**Point defects in crystals that contain nitrogen: calculated distance to the site's neighbours and change in volume per atom**

Calculations with UPET 0.3.1 at the PET-OMAD-S level supply the distance to the site's neighbours and change in volume per atom of the 9 point defects in crystals that contain nitrogen assembled in the table.

| crystal | crystal structure | defect | mean distance to neighbours (Å) | change in volume (%) |
|---|---|---|---|---|
| Al2B3N5 | Cm | 6.67% C | 1.53 | 0.98 |
| Ga4PN3 | P-43m | C-doped, cell of 32 atoms | 2.00 | 0.47 |
| MoSiN2 | P3m1 | 11.1% Sn | 2.06 | 2.81 |
| Ti4CN | Cmmm | Mo-doped, cell of 24 atoms | 2.09 | -0.19 |
| TiMo3N2 | Imm2 | 6.67% In | 2.32 | 1.93 |
| TaWCN | Pmm2 | 25% Si | 2.36 | 6.47 |
| Sc5InN6 | C2/m | S-doped, cell of 24 atoms | 2.43 | 4.23 |
| HfWN | P31m | P-doped, cell of 27 atoms | 2.55 | 3.55 |
| Zr2CN | P-6m2 | S-doped, cell of 32 atoms | 2.55 | 2.91 |

The change in volume per atom spans the range from -0.19 % for Mo-doped Ti4CN to 6.47 % for TaWCN with 25% Si. The data suggest that the distance to the site's neighbours is generally larger in crystals whose change in volume per atom is larger. One departure from the trend concerns TaWCN with 25% Si and S-doped Zr2CN. Although the change in volume per atom of TaWCN with 25% Si is larger, at 6.47 % compared with 2.91 %, its distance to the site's neighbours is smaller, 2.36 Å against 2.55 Å.